For 14 crystals that contain oxygen, the band gap and formation energy were computed with r2SCAN in GPAW, and the results appear in the table.

```
crystal,band gap (eV),formation energy (eV/atom)
HfO2 (P3_121),4.981,-3.366
BaSrHf2O6 (I-42m),4.445,-3.626
ScTaO4 (P-1),3.972,-3.465
ZrHf2TiO8 (P-42m),3.858,-3.639
NaLaHfPbO6 (F-43m),3.325,-2.509
TaNb3O10 (Pm),3.182,-2.878
ScTaPb2O6 (Pmm2),2.919,-2.568
HfMoN2O2 (C2/m),0.935,-1.737
RbV2O5 (Pmmn),0.547,-2.554
V2AlO4 (spinel),0.000,-2.733
Ti4Cu3O12 (Im-3),0.000,-2.250
Ir3WO8 (Immm),0.000,-1.257
Ir2RuWO8 (Cmm2),0.000,-1.330
AlCuO2 (P3m1),0.000,-1.777
```

The formation energy ranged from -3.639 eV/atom for ZrHf2TiO8 to -1.257 eV/atom for Ir3WO8. Broadly, the crystals with the higher formation energies were those with the smaller band gaps. A counterexample came from HfMoN2O2 and V2AlO4: with -1.737 eV/atom the formation energy of HfMoN2O2 was higher than the -2.733 eV/atom of V2AlO4, but its band gap of 0.935 eV was larger than 0.000 eV. HfO2 and ZrHf2TiO8 likewise went against the trend. With -3.366 eV/atom, HfO2 had a higher formation energy than ZrHf2TiO8 with -3.639 eV/atom, while the band gap of HfO2, 4.981 eV, was larger than that of ZrHf2TiO8, 3.858 eV. The formation energy hardly separated NaLaHfPbO6 from RbV2O5 (-2.509 eV/atom against -2.554 eV/atom). The band gap did, at 3.325 eV against 0.547 eV.